**Computed density and mean nearest-neighbour distance for crystals of three elements**

For 10 crystals of three elements, the density and mean nearest-neighbour distance come from calculations with PBEsol+D3 in SIESTA. The table collects them.

```json
[
  {"crystal": "LiAgS", "structure": "P4_2/mmc", "density (g/cm³)": 4.76, "mean nearest-neighbour distance (Å)": 2.5525},
  {"crystal": "Zn2CdO3", "structure": "Cmc2_1", "density (g/cm³)": 6.22, "mean nearest-neighbour distance (Å)": 1.9978},
  {"crystal": "RbCdF3", "structure": "cubic perovskite", "density (g/cm³)": 4.97, "mean nearest-neighbour distance (Å)": 2.3812},
  {"crystal": "MgGeN2", "structure": "R-3m", "density (g/cm³)": 5.46, "mean nearest-neighbour distance (Å)": 2.0850},
  {"crystal": "ZnSnO3", "structure": "R3c", "density (g/cm³)": 6.81, "mean nearest-neighbour distance (Å)": 2.0119},
  {"crystal": "CsNa2Bi", "structure": "Heusler", "density (g/cm³)": 4.90, "mean nearest-neighbour distance (Å)": 3.4948},
  {"crystal": "LiInS2", "structure": "R-3m", "density (g/cm³)": 4.26, "mean nearest-neighbour distance (Å)": 2.6255},
  {"crystal": "Li4NF", "structure": "I4_1/a", "density (g/cm³)": 1.76, "mean nearest-neighbour distance (Å)": 1.9127},
  {"crystal": "AlB3P4", "structure": "P-43m", "density (g/cm³)": 2.76, "mean nearest-neighbour distance (Å)": 2.0553},
  {"crystal": "Ge2CO6", "structure": "C222", "density (g/cm³)": 3.59, "mean nearest-neighbour distance (Å)": 1.5558}
]
```

Of all crystals in the table, CsNa2Bi has the largest mean nearest-neighbour distance and Ge2CO6 the smallest. In this table, the density and the mean nearest-neighbour distance show no clear relation. RbCdF3 and CsNa2Bi are close in density, at 4.97 g/cm³ and 4.90 g/cm³. In mean nearest-neighbour distance they are far apart, at 2.3812 Å and 3.4948 Å.